The table lists the bulk modulus, Debye temperature and formation energy of 9 crystals of space group P-6m2 that contain oxygen, all calculated with SevenNet-l3i5 in SevenNet 0.13.0.

| crystal | bulk modulus (GPa) | elastic Debye temperature (K) | formation energy (eV/atom) |
|---|---|---|---|
| AlGaIn2O6 | 170.89 | 522.9 | -1.99 |
| Ga2CO | 165.73 | 472.2 | -0.41 |
| ScGaIn2O6 | 152.02 | 467.1 | -2.10 |
| Ti2S2O | 107.05 | 447.1 | -1.86 |
| La2LuScO6 | 129.80 | 399.7 | -3.51 |
| Ti2Se2O | 92.87 | 354.4 | -1.66 |
| In2CO | 112.30 | 337.0 | -0.19 |
| Sc2CdSnO6 | 126.06 | 335.1 | -2.21 |
| In2CdGeO6 | 103.77 | 311.3 | -1.31 |

Crystals with a higher bulk modulus mostly have a higher Debye temperature as well. Sc2CdSnO6 and Ti2S2O go against the tendency. With 126.06 GPa against 107.05 GPa, the bulk modulus of Sc2CdSnO6 is higher, while its Debye temperature, 335.1 K, is lower than that of Ti2S2O, 447.1 K.

Among the 3 crystals that contain gallium, the mean bulk modulus is 162.88 GPa. The other crystals give a mean of 111.97 GPa. Of all entries, AlGaIn2O6 shows the highest bulk modulus and Ti2Se2O the lowest bulk modulus.